I ran PBE+U calculations in VASP for 11 crystals that contain nickel and collected their maximum atomic spin moment and formation energy in the table below.

```
crystal      structure  max. spin moment of an atom (μB)  formation energy (eV/atom)
GdNi3Si2          Imma                              6.95                      −0.681
GdAlGa2Ni2      P6/mmm                              6.94                      −0.577
MnNi2Ag6O6        C2/c                              4.56                      −0.615
K3Mn2NiO6          P-1                              3.82                      −1.741
Na6Cr6NiO14        R-3                              2.82                      −2.102
Nb2Co2NiO8        C2/c                              2.70                      −2.241
RbNiGe3O8           C2                              2.13                      −1.874
Ba2NiSi2O7    P2_12_12                              1.81                      −3.048
BaLaNi2O5       P4/mmm                              1.64                      −2.299
Na3LiNiO3           Cc                              1.61                      −1.483
AlNi3B6O15          R3                              1.47                      −2.313
```

No crystal in the table exceeds GdNi3Si2 in maximum atomic spin moment (6.95 μB), and none falls below AlNi3B6O15 (1.47 μB). I see a tendency for the formation energy to follow the maximum atomic spin moment: where the maximum atomic spin moment is larger, the formation energy is mostly higher too. One exception is Nb2Co2NiO8: its maximum atomic spin moment is larger than that of Na3LiNiO3 (2.70 μB against 1.61 μB), yet its formation energy is lower (−2.241 eV/atom against −1.483 eV/atom).